How crystals that contain oxygen compare in minimum direct gap and formation energy

For 12 crystals that contain oxygen, we calculate the minimum direct gap and formation energy with PBEsol, running the calculations in Quantum ESPRESSO, and collect the results in the table below. We take the mean atomic mass straight from each formula rather than from the calculations.

| crystal | structure | minimum direct gap (eV) | mean atomic mass (u) | formation energy (eV/atom) |
|---|---|---|---|---|
| Rb6CuAuO2 | P-6m2 | 1.1 | 80.5 | -0.50 |
| Na3Cu5O4 | Cm | 0.9 | 37.6 | -0.76 |
| TaIrO4 | P2_1/c | 0.8 | 72.9 | -1.80 |
| InCuW2O8 | C2/c | 0.7 | 56.2 | -1.85 |
| Si3N2O3 | Cmc2_1 | 3.2 | 20.0 | -1.87 |
| ScGaHgO4 | R3m | 0.9 | 54.2 | -2.02 |
| Mg4SiSnO8 | P3m1 | 3.0 | 26.6 | -2.49 |
| LiTiCrO4 | Imma | 1.0 | 24.4 | -2.58 |
| Ta2O5 | Pmm2 | 2.7 | 63.1 | -2.86 |
| TiSi3O8 | P3m1 | 4.4 | 21.7 | -2.89 |
| MgTi2O5 | Cmcm | 2.9 | 25.0 | -3.10 |
| ZrHfO4 | Pban | 4.4 | 55.6 | -3.55 |

Rb6CuAuO2 has the highest formation energy in the table, -0.50 eV/atom, while ZrHfO4 has the lowest, -3.55 eV/atom. Where the minimum direct gap is larger, the formation energy tends to be lower. The trend does not hold for Rb6CuAuO2 and InCuW2O8. The minimum direct gap of Rb6CuAuO2 (1.1 eV) exceeds that of InCuW2O8 (0.7 eV), while the formation energy of Rb6CuAuO2 (-0.50 eV/atom) is higher than the -1.85 eV/atom of InCuW2O8. A further counterexample comes from Si3N2O3 and LiTiCrO4. Si3N2O3 carries the larger minimum direct gap (3.2 eV against 1.0 eV), and still its formation energy comes out higher, at -1.87 eV/atom compared with -2.58 eV/atom for LiTiCrO4. Split the table in two: 3 crystals contain copper and average a formation energy of -1.04 eV/atom, and the remaining ones average -2.57 eV/atom. Whether every one of these crystals can be made is a question such calculations leave open. Some exist only on paper.